## Table of longitudinal speed of sound, Young's modulus and Debye temperature for crystals that contain chromium

The following table covers 17 crystals that contain chromium. The longitudinal speed of sound, Young's modulus and Debye temperature given there were calculated in SevenNet with SevenNet-0. The mean atomic mass follows from the formula alone and was not calculated.

| crystal | mean atomic mass (u) | longitudinal speed of sound (km/s) | Young's modulus (GPa) | elastic Debye temperature (K) |
|---|---|---|---|---|
| VCr2N3 (P-6m2) | 33 | 8.8 | 283.74 | 660.8 |
| Cr2SO9 (Cmmm) | 23 | 8.5 | 207.88 | 741.8 |
| ZrTiCrN3 (Imm2) | 39 | 7.9 | 251.53 | 595.8 |
| Zr2Ti2CrN5 (Immm) | 40 | 7.9 | 270.83 | 614.7 |
| Ti2CrN3 (Immm) | 32 | 7.9 | 227.16 | 616.1 |
| ZrNbCrN3 (I4mm) | 46 | 7.5 | 257.65 | 554.7 |
| Cr3GaN (Pm-3m) | 48 | 6.4 | 144.22 | 406.2 |
| CrW2MoN4 (P-3m1) | 71 | 6.3 | 194.09 | 376.3 |
| TiV2CrO8 (C2/m) | 27 | 6.0 | 95.17 | 452.9 |
| Cr5Ni4Pt (P4/mmm) | 69 | 5.9 | 193.93 | 398.6 |
| CrMoN2 (R-3m) | 44 | 5.9 | 150.54 | 422.1 |
| CrW3C2N2 (Fmm2) | 82 | 5.6 | 216.67 | 374.9 |
| NbCrO4 (Cmcm) | 35 | 5.4 | 85.85 | 383.9 |
| Cr2PtW (Ama2) | 121 | 4.7 | 115.78 | 236.4 |
| Cr3Pt2W3 (R32) | 137 | 4.6 | 144.63 | 250.3 |
| CrPt2W5 (P-4m2) | 170 | 4.6 | 165.53 | 243.1 |
| MnCr4FeS8 (F-43m) | 41 | 4.5 | 60.32 | 316.1 |

Of the crystals in the table, VCr2N3 has the highest longitudinal speed of sound, at 8.8 km/s, and MnCr4FeS8 has the lowest longitudinal speed of sound, at 4.5 km/s. The Debye temperature and the longitudinal speed of sound tend to rise together: crystals with a higher Debye temperature mostly show a higher longitudinal speed of sound. For MnCr4FeS8 and Cr2PtW the tendency is reversed. The Debye temperature is 316.1 K for MnCr4FeS8 and 236.4 K for Cr2PtW, while the longitudinal speed of sound is 4.5 km/s and 4.7 km/s, so that the longitudinal speed of sound of MnCr4FeS8 is lower despite its higher Debye temperature.